I calculated the defect formation energy and density of states near the Fermi level of 14 point defects in crystals that contain silicon with PBEsol, using ABINIT, and put the results in the table below.

```
crystal     crystal structure                                                                defect  defect formation energy (eV)  DOS within 0.4 eV of the Fermi level (states/eV per atom)
Y2Pt2SiTe                 R3m                                   Pt-on-Te antisite, cell of 24 atoms                           1.8                                                       0.33
WSiC2                  P6_3mc             Si-on-C antisite (next to 1 Si and 3 W), cell of 32 atoms                           0.9                                                       0.40
WMoSi2C4                 P3m1                            Si vacancy (site 2 of 2), cell of 31 atoms                           6.5                                                       0.42
Si3C                    P-4m2  C vacancy, +1.2% biaxial strain in the (001) plane, cell of 31 atoms                           0.9                                                       0.19
Si5Sn3                   P3m1                  Sn vacancy (next to 1 Si and 3 Sn), cell of 31 atoms                           0.0                                                       0.25
SiP2                     Pa-3                                          Si vacancy, cell of 23 atoms                           2.5                                                       0.31
Si8GeC7                    Cm                                      C interstitial, cell of 33 atoms                           4.5                                                       0.06
Pt2MoSi3               Pmc2_1                                      B interstitial, cell of 25 atoms                           1.9                                                       0.31
Ti3MoSi8                 C222                            Ti vacancy (site 2 of 2), cell of 35 atoms                           3.9                                                       0.37
Ta3NbSi4C8              I-4m2                            Ta vacancy (site 2 of 2), cell of 31 atoms                           3.2                                                       0.35
Pt2Si                   P-62m                            Si vacancy (9-fold site), cell of 26 atoms                           0.9                                                       0.37
TiSi2                    Fddd                                          Si vacancy, cell of 35 atoms                           1.9                                                       0.45
WMoSi4                   C2/m             Si vacancy (next to 3 Mo, 5 Si and 2 W), cell of 35 atoms                           3.0                                                       0.30
Si7C                     Amm2                            Si vacancy (site 3 of 5), cell of 31 atoms                           1.9                                                       0.23
```

I get the highest defect formation energy for the Si vacancy in WMoSi2C4, 6.5 eV, and the lowest defect formation energy for the Sn vacancy in Si5Sn3, 0.0 eV. I can't see any clear relation between the defect formation energy and the density of states near the Fermi level in this table. The mean defect formation energy is 3.8 eV among the 4 crystals that contain molybdenum, against 1.9 eV among those that don't.